**Crystals with the zinc-blende structure: density, lattice parameter a and minimum direct gap**

This table reports calculated density, lattice parameter a and minimum direct gap for 6 crystals with the zinc-blende structure. The calculations were made with r2SCAN50 in VASP 6.6.1. The mean atomic mass is fixed by the formula of each crystal and is therefore not a calculated result.

```
crystal,density (g/cm³),a (Å),mean atomic mass (u),minimum direct gap (eV)
BeTe,5.155,5.604,68,6.809
InAs,5.791,6.015,95,2.923
ZnTe,5.682,6.088,96,4.803
HgTe,8.066,6.465,164,2.183
CdTe,5.810,6.498,120,3.915
CaTe,3.132,7.085,84,6.001
```

Of the crystals in the table, BeTe has the largest minimum direct gap (6.809 eV) and HgTe the smallest (2.183 eV). Crystals with a larger minimum direct gap mostly have a lower density.

The tendency does not hold for BeTe and CaTe. The minimum direct gap is 6.809 eV for BeTe and 6.001 eV for CaTe, so it is larger for BeTe, whereas the density of BeTe (5.155 g/cm³) is higher than that of CaTe (3.132 g/cm³). For ZnTe 4.803 eV, CdTe 3.915 eV, HgTe 2.183 eV, which varies only one element down a group of the periodic table, the minimum direct gap falls from each member to the next.